### Shear modulus, Poisson's ratio, elastic constant C11 and bulk modulus of crystals that contain zirconium

This table collects calculated values for 14 crystals that contain zirconium. The properties shown are shear modulus, Poisson's ratio, elastic constant C11 and bulk modulus, and every value comes from PET-OMat-S calculations in UPET.

| crystal | structure | shear modulus (GPa) | Poisson's ratio | C11 (GPa) | bulk modulus (GPa) |
|---|---|---|---|---|---|
| ZrHfNb4 | F-43m | 20 | 0.429 | 156 | 137.1 |
| Zr3N4 | I-43d | 22 | 0.411 | 128 | 116.3 |
| ZrNb5CN5 | P3m1 | 155 | 0.278 | 513 | 297.1 |
| ZrCrSiC | R3m | 42 | 0.369 | 209 | 145.7 |
| Li5Zr2 | R-3m | 13 | 0.298 | 48 | 26.9 |
| ZrC | rock salt | 156 | 0.211 | 449 | 217.7 |
| Zr8Al4CN3 | P-3m1 | 82 | 0.230 | 232 | 124.9 |
| ZrHfTi2N4 | P4/mmm | 138 | 0.273 | 434 | 257.8 |
| Zr4Co4Sb3P | P-43m | 82 | 0.235 | 265 | 127.0 |
| Zr2Nb2CrC5 | R-3m | 164 | 0.227 | 466 | 245.3 |
| ZrWN2 | P-6 | 143 | 0.277 | 440 | 273.2 |
| ZrCrN2 | P-6 | 97 | 0.292 | 335 | 199.8 |
| ZrHfPd6 | P4/mmm | 76 | 0.306 | 243 | 169.7 |
| ZrHf2TiN4 | I4/mmm | 136 | 0.271 | 506 | 252.2 |

The Poisson's ratio spans a range from 0.211 for ZrC up to 0.429 for ZrHfNb4. These are the lowest and highest values in the table. There is a tendency in the table: where the Poisson's ratio is higher, the shear modulus is usually lower. It is a tendency, not a strict law, so some crystals may not follow it. We can see an exception when we compare ZrNb5CN5 with Zr8Al4CN3. ZrNb5CN5 has the higher Poisson's ratio (0.278 against 0.230), and yet its shear modulus of 155 GPa is higher than the 82 GPa of Zr8Al4CN3. Zr8Al4CN3 and Zr2Nb2CrC5 have nearly the same Poisson's ratio, 0.230 and 0.227, but their shear modulus differs clearly: 82 GPa against 164 GPa.